Lattice parameter c and mean nearest-neighbour distance of crystals of space group P2

SIESTA 5.4.2 calculations at the LDA level gave the lattice parameter c and mean nearest-neighbour distance of the 14 crystals of space group P2 listed here.

```
crystal     c (Å)  mean nearest-neighbour distance (Å)
TiTaMoSi6    4.67                                 2.52
Y2TaNbO8     5.24                                 1.96
ZnCdMo2O8    4.91                                 1.87
TiTaVSi6     4.64                                 2.50
ScCuW2O8     4.92                                 1.88
TiTaNbSi6    4.71                                 2.54
ZnCdWMoO8    4.93                                 1.88
ZrHfTiMoO8   5.72                                 1.97
Sc2TaNbO8    5.04                                 1.94
ZrHfNbMoO8   5.76                                 2.01
ScTa2AlO8    4.95                                 1.91
Ti2Al5Ni     4.75                                 2.64
AgAuSn6Bi2   6.67                                 2.87
Si10GeSn5    5.78                                 2.45
```

The mean nearest-neighbour distance ranges from 1.87 Å for ZnCdMo2O8 to 2.87 Å for AgAuSn6Bi2. Knowing the lattice parameter c of a crystal in this table says little about its mean nearest-neighbour distance. The mean nearest-neighbour distance of ZrHfTiMoO8 is 1.97 Å, that of Si10GeSn5 2.45 Å, although their lattice parameter c is nearly the same (5.72 Å against 5.78 Å).